**Films with (110) faces: band gap, electron affinity, mean nearest-neighbour distance and ionisation energy**

Each row is one of 9 films with (110) faces, with its calculated band gap, electron affinity, mean nearest-neighbour distance and ionisation energy. The method was PBE, and the program was VASP 6.6.1.

| crystal | crystal structure | film | band gap (eV) | electron affinity (eV) | mean nearest-neighbour distance (Å) | ionisation energy (eV) |
|---|---|---|---|---|---|---|
| GaSb(110) | zinc blende | 17.6 Å | 0.4 | 4.1 | 2.682 | 4.458 |
| InN(110) | zinc blende | 8.9 Å | 0.4 | 4.8 | 2.142 | 5.191 |
| ZrSeS(110) | Imma | 10.7 Å | 0.6 | 5.2 | 2.528 | 5.802 |
| GaAs(110) | – | 10 Å, As at the surface | 0.9 | 4.1 | 2.477 | 4.938 |
| CdTe(110) | – | 12 Å, Te at the surface | 1.2 | 4.0 | 2.826 | 5.282 |
| ZnBeSe2(110) | I-42d | 5.8 Å | 2.2 | 3.8 | 2.245 | 5.958 |
| CsK2I3(110) | – | 10 Å, K at the surface | 2.9 | 2.3 | 3.828 | 5.195 |
| LiAgF2(110) | I-42d | 3.7 Å | 2.9 | 3.5 | 1.932 | 6.386 |
| SrCa2Br2F4(110) | – | 10 Å, Br at the surface | 4.3 | 3.3 | 2.518 | 7.556 |

Where the ionisation energy is higher, the band gap is mostly larger too. Exceptions exist. Take ZrSeS(110): its ionisation energy, 5.802 eV, is higher than that of CsK2I3(110), 5.195 eV. Yet its band gap, 0.6 eV, is smaller than that of CsK2I3(110), 2.9 eV. The ionisation energy of SrCa2Br2F4(110) is the highest here, at 7.556 eV. That of GaSb(110) is the lowest, at 4.458 eV.